# Calculated distance to the site's neighbours, change in volume per atom and substitution energy for tungsten-doped crystals

The following data cover 10 tungsten-doped crystals. For each, the table gives the distance to the site's neighbours, change in volume per atom and substitution energy, calculated with PBEsol in the unnamed code.

```
crystal	crystal structure	defect	mean distance to neighbours (Å)	change in volume (%)	substitution energy (eV)
PbTe	rock salt	W-doped, cell of 32 atoms	2.8326	-1.99	4.1
InAs	zinc blende	W-doped, cell of 32 atoms	2.4291	-0.90	3.3
CoSi	P2_13	W-doped, cell of 32 atoms	2.5996	3.10	2.6
ZrB2	P6/mmm	W-doped, cell of 24 atoms	2.4812	-2.26	2.6
Mg3Nb6O11	P-3m1	W-doped, cell of 40 atoms	2.0893	-0.46	1.6
NbN	WC type	W-doped, cell of 36 atoms	2.1807	-0.39	1.4
VRu	CsCl type	W-doped, cell of 32 atoms	2.7046	0.98	1.0
TiC	rock salt	W-doped, cell of 32 atoms	2.1398	0.04	0.9
MoN	P6_3mc	W-doped, cell of 32 atoms	2.1490	0.07	0.4
PbSb2O6	P-31m	W-doped, cell of 54 atoms	1.9516	-0.08	-1.7
```

Among these crystals the substitution energy is highest for W-doped PbTe and lowest for W-doped PbSb2O6, with values of 4.1 eV and -1.7 eV. The substitution energy and the distance to the site's neighbours tend to go together here. Where the substitution energy is higher, the distance to the site's neighbours is mostly larger as well.

Compare W-doped InAs with W-doped VRu: the substitution energy of W-doped InAs is higher (3.3 eV against 1.0 eV), while its distance to the site's neighbours is smaller (2.4291 Å against 2.7046 Å). This runs against the tendency. The same departure from the tendency also appears for W-doped Mg3Nb6O11 and W-doped MoN: the substitution energy of W-doped Mg3Nb6O11 is higher (1.6 eV versus 0.4 eV), but its distance to the site's neighbours is smaller, at 2.0893 Å compared with 2.1490 Å.